# Calculated formation energy, band gap and lattice parameter a for crystals of space group I4/mmm that contain oxygen

The table below lists the formation energy, band gap and lattice parameter a of 7 crystals of space group I4/mmm that contain oxygen, all calculated with TM in VASP.

| crystal | formation energy (eV/atom) | band gap (eV) | a (Å) |
|---|---|---|---|
| Ca2VO4 | −2.90 | 0.0 | 3.7302 |
| Ti2N2O | −1.93 | 0.8 | 3.7851 |
| Sr2VO4 | −2.90 | 0.0 | 3.8117 |
| VPb2O4 | −1.74 | 0.0 | 3.8163 |
| Sr3Ga2O6 | −2.53 | 1.2 | 3.8722 |
| Hf2N2O | −2.21 | 2.0 | 3.9798 |
| Zr2N2O | −2.12 | 1.7 | 4.0101 |

There is a general tendency for the lattice parameter a to be larger where the band gap is larger, with some exceptions. The trend breaks for Ti2N2O relative to VPb2O4, where a larger band gap (0.8 eV rather than 0.0 eV) comes with a lattice parameter a that is smaller, namely 3.7851 Å rather than 3.8163 Å. Looking at the lattice parameter a, the extremes are Zr2N2O at 4.0101 Å and Ca2VO4 at 3.7302 Å. For the 3 crystals that contain vanadium, the mean lattice parameter a is 3.7861 Å. The rest of the table averages 3.9118 Å.